Listed below are the maximum gap near the Fermi level and maximum atomic spin moment of 10 point defects in crystals that contain oxygen, as calculated using DD-RSH-CAM and the unnamed code. All structures used here were relaxed beforehand with r2SCAN.

```
crystal   crystal structure                                              defect  max. gap near the Fermi level (eV)  max. spin moment of an atom (μB)
Ba3Nb2O8               R-3m                          Hf-doped, cell of 26 atoms                                4.47                              0.39
Y2Si2O7                C2/m                          Sr-doped, cell of 33 atoms                                5.88                              0.37
CaGa2O4              spinel                        Ga vacancy, cell of 27 atoms                                1.84                              0.61
Bi2SeO2              I4/mmm                                            3.85% Ru                                1.27                              3.55
ScTaO4                 P2/c                          Hf-doped, cell of 24 atoms                                5.26                              0.45
YTaO4                  P2/c                          Sn-doped, cell of 24 atoms                                4.86                              0.44
ZrSiO4             I4_1/amd                          Ga-doped, cell of 36 atoms                                6.82                              0.16
KNbO3                  Amm2                          Ru-doped, cell of 40 atoms                                3.49                              1.80
Ca2VO3                 C2/m  O vacancy (next to 3 Ca and 3 V), cell of 47 atoms                                3.08                              2.45
GeNi2O4              spinel                          Li-doped, cell of 28 atoms                                3.42                              1.83
```

As a rule, though not without exceptions, crystals whose maximum gap near the Fermi level is larger have a smaller maximum atomic spin moment. Not all crystals follow this pattern. The maximum gap near the Fermi level is larger for Hf-doped ScTaO4 (5.26 eV) than for Hf-doped Ba3Nb2O8 (4.47 eV), whereas the maximum atomic spin moment of Hf-doped ScTaO4 (0.45 μB) is larger than that of Hf-doped Ba3Nb2O8 (0.39 μB). The largest maximum atomic spin moment in the table is that of Bi2SeO2 with 3.85% Ru, at 3.55 μB, whereas Ga-doped ZrSiO4, at 0.16 μB, has the smallest.